Calculated bulk modulus, volume per atom and longitudinal speed of sound for crystals that contain arsenic

We used UPET with PET-MAD-S 1.6 to calculate the bulk modulus, volume per atom and longitudinal speed of sound of 11 crystals that contain arsenic. The table shows what came out. Only the mean atomic mass is not a calculated result here. It follows from the formula alone.

| crystal | bulk modulus (GPa) | mean atomic mass (u) | volume per atom (Å³) | longitudinal speed of sound (km/s) |
|---|---|---|---|---|
| Al5Ga3As4N4 (Cm) | 90 | 44 | 16.646 | 5.6 |
| Al7As6P (R3) | 70 | 48 | 22.565 | 5.9 |
| Zr2SbAs3S12 (Pm) | 16 | 51 | 28.744 | 2.9 |
| Al4SbAs3 (P3m1) | 64 | 57 | 24.518 | 5.4 |
| FeAs2 (Pnnm) | 137 | 69 | 14.988 | 6.2 |
| SrCaAsBr (P4/mmm) | 40 | 71 | 29.409 | 4.5 |
| Ga2In2SbAs2P (Pm) | 57 | 84 | 26.240 | 4.3 |
| Ga2In3As5 (Imm2) | 57 | 86 | 26.100 | 4.2 |
| In6SbAs3N2 (P3m1) | 65 | 89 | 24.609 | 4.0 |
| BaRh2AsP (I4mm) | 75 | 90 | 20.717 | 4.2 |
| CdPbAsP (P-4) | 52 | 106 | 28.381 | 3.6 |

- The highest bulk modulus we found belongs to FeAs2, at 137 GPa. The lowest belongs to Zr2SbAs3S12, at 16 GPa.
- Crystals with a higher bulk modulus mostly have a smaller volume per atom.
- SrCaAsBr and Zr2SbAs3S12 depart from this pattern. The bulk modulus is higher for SrCaAsBr (40 GPa) than for Zr2SbAs3S12 (16 GPa), yet the volume per atom of SrCaAsBr, at 29.409 Å³, is larger than the 28.744 Å³ found for Zr2SbAs3S12.

One limitation is that calculations like this say nothing about whether each crystal can be made. Some are so far only on paper.